**Calculated bulk modulus, Young's modulus and density of crystals of space group Fm-3m that contain lithium**

For 12 crystals of space group Fm-3m that contain lithium, the bulk modulus, Young's modulus and density were calculated with PBEsol, using Quantum ESPRESSO 7.5, and the results are collected in the following table.

| crystal | bulk modulus (GPa) | Young's modulus (GPa) | density (g/cm³) |
|---|---|---|---|
| NaLi3 | 11.63 | 10 | 0.7 |
| K3Li | 4.99 | 5 | 0.9 |
| Na3Li | 8.89 | 8 | 1.0 |
| Li3P | 45.80 | 93 | 1.7 |
| Li3Ge | 34.69 | 61 | 2.7 |
| Li3As | 40.49 | 81 | 2.8 |
| BaCaLi2H6 | 45.58 | 108 | 3.0 |
| Li3Sb | 33.98 | 66 | 3.5 |
| Cs2LiAlH6 | 28.07 | 26 | 3.6 |
| Li3Pb | 27.36 | 45 | 5.2 |
| Ba2LiBrO6 | 90.84 | 122 | 5.8 |
| LiRePb2O6 | 108.18 | 112 | 9.6 |

At one end of the range lies LiRePb2O6, whose density of 9.6 g/cm³ is the highest in the table. At the other end lies NaLi3, with 0.7 g/cm³. Crystals with a higher Young's modulus are generally found to have a higher density as well, although the trend is not followed in every case. An exception to this is found in Li3P and Cs2LiAlH6. The Young's modulus of Li3P is higher (93 GPa against 26 GPa), yet its density is lower, at 1.7 g/cm³ compared with 3.6 g/cm³. If one element is taken down its group as in Li3P 1.7 g/cm³, Li3As 2.8 g/cm³, Li3Sb 3.5 g/cm³, each step is accompanied by a rise in density.